**Results for films with (11-20) faces: ionisation energy and band gap**

Listed below are 20 films with (11-20) faces together with their ionisation energy and band gap. Each value comes from a calculation with LDA in SIESTA. The calculations were performed on crystal structures previously relaxed with r2SCAN.

| crystal | crystal structure | film | ionisation energy (eV) | band gap (eV) |
|---|---|---|---|---|
| ZnCd4Te4Se(11-20) | R3m | 4.5 Å | 5.718 | 2.15 |
| In2SbAs(11-20) | P3m1 | 6.7 Å | 5.124 | 0.73 |
| Si(11-20) | R-3 | 11.7 Å, H-capped | 4.592 | 0.59 |
| YH2Cl(11-20) | P6/mmm | 3.8 Å | 6.032 | 2.35 |
| Zr2HfS6(11-20) | P-3m1 | 7.0 Å | 5.857 | 1.01 |
| YAlO3(11-20) | R-3c | 5.3 Å | 6.531 | 4.06 |
| AlGa2SbAs2(11-20) | P3m1 | 6.2 Å | 5.130 | 0.25 |
| AlGaPN(11-20) | P3m1 | 7.0 Å | 5.373 | 1.18 |
| MgS2(11-20) | R-3m | 21.9 Å | 5.169 | 0.89 |
| MgZnCd3Te5(11-20) | R3m | 9.0 Å | 5.523 | 1.70 |
| PbClF(11-20) | P6_3/mmc | 6.4 Å | 6.261 | 3.11 |
| Na2PdC2(11-20) | P-3m1 | 6.7 Å | 4.038 | 0.65 |
| Ga2In3As3P2(11-20) | R3m | 6.2 Å | 5.219 | 0.49 |
| MgHgTe2(11-20) | R3m | 9.2 Å | 5.590 | 1.48 |
| GaAlAs2(11-20) | R3m | 6.0 Å | 5.333 | 0.34 |
| GaP(11-20) | wurtzite | 3.8 Å | 5.768 | 1.88 |
| Al2O3(11-20) | R3m | 7.5 Å | 7.026 | 3.23 |
| Al3Ga2As5(11-20) | R3m | 4.0 Å | 5.577 | 1.85 |
| K2PtC2(11-20) | P-3m1 | 7.6 Å | 2.677 | 0.44 |
| Ga2In3As5(11-20) | R3m | 4.2 Å | 5.323 | 1.60 |

In most cases, a higher ionisation energy goes together with a larger band gap. Comparing GaAlAs2(11-20) with In2SbAs(11-20) shows an exception. The ionisation energy of GaAlAs2(11-20) is higher (5.333 eV against 5.124 eV), while its band gap is smaller (0.34 eV against 0.73 eV).